# Crystals that contain selenium: shear modulus, elastic constant C11 and density

Listed below are 14 crystals that contain selenium with their shear modulus, elastic constant C11 and density, as obtained from MACE-MPA-0 calculations in MACE.

```
crystal	structure	shear modulus (GPa)	C11 (GPa)	density (g/cm³)
Co3Se4	Fd-3m	37.3	152.57	6.69
MgSeO	R3m	20.1	137.59	4.02
Li2ZnSeO	P4/mmm	41.5	111.84	4.39
Cd3Se2S	P-3m1	27.3	95.96	6.42
Mg3Cu5SeS7	P3m1	16.7	86.42	3.54
CuGeSe3	R3c	9.5	78.04	5.83
Zn6CdTe5Se2	R3m	19.2	75.67	5.33
Zn4Cd3HgSe8	R3m	17.0	72.29	5.52
Mg2Cd4Se3S3	P3m1	15.2	67.58	4.22
Ge3Sn2Te4Se	R3m	12.6	63.81	5.89
MnCdTeSe	I-4m2	12.5	61.28	4.96
Cs2Mg3SeN2	P6/mmm	4.2	52.02	2.71
CaIn2Se4	I-42m	6.8	35.75	4.22
RbAu3Se2	P-3m1	3.6	14.60	7.29
```

When the crystals are ordered by shear modulus, the values of the density show no clear trend. The highest density in the table is found for RbAu3Se2 (7.29 g/cm³), the lowest for Cs2Mg3SeN2 (2.71 g/cm³).